Table of ionisation energy and electron affinity for films with (100) faces

We calculated the ionisation energy and electron affinity of 9 films with (100) faces. The method was PW91, and the program was SIESTA 5.4.2. The structures used here come from an earlier relaxation with PBE.

| crystal | crystal structure | film | ionisation energy (eV) | electron affinity (eV) |
|---|---|---|---|---|
| TiVO4(100) | Cmmm | 6.5 Å | 5.62 | 5.527 |
| Si2PbC3(100) | Imm2 | 6.5 Å | 4.94 | 4.679 |
| GaCuS2(100) | Pmn2_1 | 7.5 Å | 5.43 | 4.045 |
| SiGe2(100) | Pmn2_1 | 6.0 Å, H-capped | 4.75 | 3.150 |
| CaMg2Sn2S5(100) | I4/mmm | 4.0 Å | 4.99 | 2.804 |
| KAlF4(100) | I-4m2 | 11.0 Å | 8.78 | 2.674 |
| LaAlO3(100) | I4/mcm | 10.8 Å | 6.14 | 2.410 |
| HfO2(100) | P4_2/nmc | 7.2 Å | 5.88 | 2.066 |
| BaLi2Si(100) | Pmmn | 4.7 Å | 1.72 | 1.283 |

Knowing the electron affinity of a crystal here does not tell us much about its ionisation energy.